All values in the table are calculated. They cover the formation energy and volume per atom of 13 crystals of four elements and come from PBEsol runs in SIESTA. Calculations of this kind do not show whether all of these crystals can be made, and some exist only on paper.

```
crystal       structure  formation energy (eV/atom)  volume per atom (Å³)
CdHg4Se4S          Imm2                     -0.3334                 28.34
La3Ag2Au2Sn4       Imm2                     -0.6847                 24.48
CsKSn2I6         P4/mmm                     -1.1967                 46.69
Al2Ga2Bi3As        Fmm2                     -0.0190                 29.79
YScAl2N4           Pmm2                     -1.7091                 10.72
Sr2ZnWO6          Fm-3m                     -2.6750                 12.51
RbKW2O6           Fm-3m                     -2.3762                 12.25
SrCuPdGe2         I-4m2                     -0.5707                 19.00
GaIn2SbAs2        I-4m2                     -0.1626                 28.87
Hf3WMo2N6            P3                     -1.4515                 11.37
TiTaNbAl9            Cm                     -0.3920                 15.66
TaNb5S4O4            Pm                     -1.6461                 16.33
Lu2SiGeO7            Cm                     -3.0622                 12.99
```

The volume per atom generally follows the formation energy: where one is higher, the other is usually larger. Compare CdHg4Se4S and CsKSn2I6: -0.3334 eV/atom against -1.1967 eV/atom for the formation energy, but 28.34 Å³ against 46.69 Å³ for the volume per atom, so the volume per atom of CdHg4Se4S is smaller despite its higher formation energy. Likewise, YScAl2N4 has a higher formation energy than Lu2SiGeO7 (-1.7091 eV/atom and -3.0622 eV/atom respectively), although the volume per atom of YScAl2N4, 10.72 Å³, is smaller than that of Lu2SiGeO7, 12.99 Å³.